Volume per atom, density and minimum direct gap computed for crystals that contain aluminium

Calculated values of volume per atom, density and minimum direct gap for 18 crystals that contain aluminium follow. Method: rVV10, program: the unnamed code. The mean atomic mass is not a calculated result. It follows from the formula.

| crystal | mean atomic mass (u) | volume per atom (Å³) | density (g/cm³) | minimum direct gap (eV) |
|---|---|---|---|---|
| AlBPN (P-6m2) | 20.7 | 16.2 | 2.126 | 0.832 |
| RbKAl2H8 (Cmmm) | 15.5 | 12.1 | 2.128 | 2.671 |
| AlB5N6 (P-62m) | 13.8 | 9.8 | 2.320 | 3.749 |
| AlB2N3 (C2/m) | 15.1 | 10.8 | 2.332 | 2.766 |
| AlBN2 (C2/m) | 16.5 | 11.5 | 2.377 | 2.825 |
| Al2Si4O11 (P-1) | 20.1 | 13.2 | 2.537 | 3.905 |
| AlBP2 (P-4m2) | 24.9 | 16.2 | 2.555 | 0.905 |
| AlB3N4 (C2/m) | 14.4 | 9.3 | 2.571 | 2.757 |
| AlN (wurtzite) | 20.5 | 10.7 | 3.180 | 4.066 |
| AlBN2 (Cm) | 16.5 | 8.5 | 3.199 | 1.285 |
| AlGaB2N4 (Pmm2) | 21.8 | 11.3 | 3.213 | 2.393 |
| AlBAs2 (Amm2) | 46.9 | 23.0 | 3.388 | 0.746 |
| AlInP2 (P-4m2) | 50.9 | 23.6 | 3.580 | 1.392 |
| AlN (WC type) | 20.5 | 9.1 | 3.737 | 1.601 |
| BaAlSiH (P3m1) | 48.4 | 21.4 | 3.751 | 1.185 |
| MgAl2Se4 (R-3m) | 56.3 | 24.8 | 3.772 | 0.855 |
| Li3AlGa2Se3S3 (Cm) | 43.4 | 18.3 | 3.929 | 0.869 |
| ScAl2InN4 (P3m1) | 33.7 | 13.0 | 4.291 | 1.508 |

Of all entries, MgAl2Se4 reaches the largest volume per atom (24.8 Å³), while AlBN2 (Cm) has the smallest (8.5 Å³). The mean atomic mass and the volume per atom tend to increase together across the table. Counterexample: AlN (WC type), mean atomic mass 20.5 u, volume per atom 9.1 Å³, against RbKAl2H8, mean atomic mass 15.5 u, volume per atom 12.1 Å³. The mean atomic mass is higher for AlN (WC type), the volume per atom smaller. Likewise, AlGaB2N4 has a higher mean atomic mass than Al2Si4O11, with 21.8 u against 20.1 u, but a smaller volume per atom, with 11.3 Å³ against 13.2 Å³. Averaged over the 10 crystals that contain nitrogen, the volume per atom is 11.0 Å³. The remaining entries average 19.1 Å³. Calculations of this kind do not show whether all of these crystals can be made. Some of them exist only on paper.